Here we give the work function and density of states near the Fermi level of 7 films that contain boron. The values come from PBEsol calculations in SIESTA 5.4.2. The structures used here come from an earlier relaxation with PBE.

| crystal | crystal structure | film | work function (eV) | DOS within 0.2 eV of the Fermi level (states/eV per atom) |
|---|---|---|---|---|
| MoB2(11-20) | R-3m | 7.5 Å | 4.80 | 0.45 |
| V2BC(110) | – | 8 Å, V at the surface | 4.59 | 0.43 |
| FeCoB2(010) | Pmc2_1 | 11.8 Å | 4.52 | 0.74 |
| ScBN2(001) | C2/m | 9.8 Å | 4.45 | 0.14 |
| LuNi2B2C(100) | I4/mmm | 3.5 Å | 4.31 | 0.55 |
| ZnRuB4(110) | Pmm2 | 9.8 Å | 4.22 | 0.25 |
| LaNiBN(100) | P4/nmm | 5.6 Å | 2.67 | 0.50 |

MoB2(11-20) has the largest work function in the table, 4.80 eV. LaNiBN(100) has the smallest, 2.67 eV. For these crystals, the work function and the density of states near the Fermi level do not seem to be related. FeCoB2(010) and ScBN2(001) are close in work function, with 4.52 eV and 4.45 eV. In density of states near the Fermi level they are far apart, at 0.74 states/eV per atom and 0.14 states/eV per atom.